### Table of maximum zone-centre phonon frequency without LO shift, Poisson's ratio, longitudinal speed of sound and volume per atom for crystals that contain antimony

In UPET 0.3.1, we ran PET-MAD-S 1.6 calculations on 10 crystals that contain antimony. The table holds the resulting maximum zone-centre phonon frequency without LO shift, Poisson's ratio, longitudinal speed of sound and volume per atom.

```
crystal,"max. phonon at Γ, no LO shift (cm⁻¹)",Poisson's ratio,longitudinal speed of sound (km/s),volume per atom (Å³)
BiSbTe3 (Cc),163.85,0.3091,2.0,35.42
InAu2Sb3 (Imm2),171.67,0.4039,3.0,28.04
GeSn2Sb (Cm),152.06,0.3340,3.4,26.02
InPt6Sb (P4/mmm),164.89,0.3555,3.7,16.43
LaAl2GaSb4 (Cm),307.22,0.2867,3.7,30.74
InAlSb2 (R3m),307.83,0.2905,3.9,32.14
Al8GaInSb10 (Cm),324.83,0.2791,4.3,29.98
Na2LiSb3S6 (P2/m),341.13,0.2709,5.1,20.85
Al3InSbP3 (Pmm2),423.93,0.2750,5.7,23.84
B5SbP4 (Imm2),794.66,0.1617,9.4,12.76
```

The Poisson's ratio ranges from 0.1617 for B5SbP4 to 0.4039 for InAu2Sb3. As a tendency, a crystal with a higher longitudinal speed of sound has a lower Poisson's ratio. One exception is InPt6Sb, whose longitudinal speed of sound of 3.7 km/s is higher than the 2.0 km/s of BiSbTe3, whilst its Poisson's ratio, 0.3555, is higher than 0.3091.